We calculated the density and lattice parameter b for 10 crystals of space group Pm that contain carbon with PBE in CP2K. The results are given in the table.

| crystal | density (g/cm³) | b (Å) |
|---|---|---|
| ZrHf3SiCN2 | 10.52 | 3.340 |
| Zr3HfNb2C3N3 | 8.22 | 3.246 |
| ScRh6C2S2 | 8.19 | 3.274 |
| Ti4Ru2C3N3 | 6.46 | 3.085 |
| Ti4Nb2C3N3 | 6.13 | 3.067 |
| Si6GeSn2PbC6 | 4.87 | 3.246 |
| Si3GeSnC3 | 4.43 | 3.234 |
| Si5Ge5C2 | 4.00 | 3.683 |
| Si2GeC | 3.84 | 3.443 |
| Si8GeC7 | 3.44 | 3.140 |

The density was highest for ZrHf3SiCN2 and lowest for Si8GeC7, with values of 10.52 g/cm³ and 3.44 g/cm³. Comparing the columns for lattice parameter b and density revealed no clear tendency in either direction. Although their lattice parameters b were close (3.246 Å for Zr3HfNb2C3N3, 3.234 Å for Si3GeSnC3), the densities differed clearly: 8.22 g/cm³ against 4.43 g/cm³. Calculations with PBE usually overestimate volumes slightly, which leads to densities that are slightly too low.